The following table gives the minimum direct gaps for 13 crystals that contain zinc. The values are results of HSE06 calculations run in VASP. Structural relaxation had been performed separately, with LDA, before the values reported here were computed. Mean atomic masses are also listed. They follow from the formula of each crystal rather than from the calculations.

| crystal | structure | minimum direct gap (eV) | mean atomic mass (u) |
|---|---|---|---|
| MgZnO2 | P3m1 | 3.611 | 30.4 |
| MgZnSn2O6 | R3 | 3.998 | 42.3 |
| ZnCdO2 | P-4m2 | 1.473 | 52.4 |
| Zn4SeS3 | P3m1 | 3.076 | 54.6 |
| Zn5Se2S3 | R3m | 2.870 | 58.1 |
| Zn5HgS6 | P3m1 | 2.172 | 60.0 |
| Zn2AsBr | R3m | 0.282 | 71.4 |
| ZnCdHgS3 | Imm2 | 1.817 | 79.1 |
| Zn5HgSe6 | P3m1 | 1.478 | 83.4 |
| Zn2TeSe | P3m1 | 1.674 | 84.3 |
| Zn5HgTe6 | P3m1 | 1.542 | 107.8 |
| ZnCdHgTe3 | Imm2 | 1.210 | 126.9 |
| HgZnTe2 | R3m | 0.914 | 130.3 |

- Ordering the crystals by minimum direct gap shows that the mean atomic mass mostly runs the other way. Those with a larger minimum direct gap usually have a lower mean atomic mass.
- The trend does not hold for all pairs. The minimum direct gap of ZnCdHgS3 is larger than that of ZnCdO2 (1.817 eV against 1.473 eV), but its mean atomic mass is higher (79.1 u against 52.4 u).
- Another case of this kind concerns Zn5HgTe6 and Zn2AsBr. The minimum direct gap of Zn5HgTe6, at 1.542 eV, is larger than the 0.282 eV found for Zn2AsBr. Nevertheless, its mean atomic mass is higher, with 107.8 u compared with 71.4 u.
- Separating out the 3 crystals that contain oxygen gives a mean minimum direct gap of 3.027 eV for this subset and 1.704 eV for the others.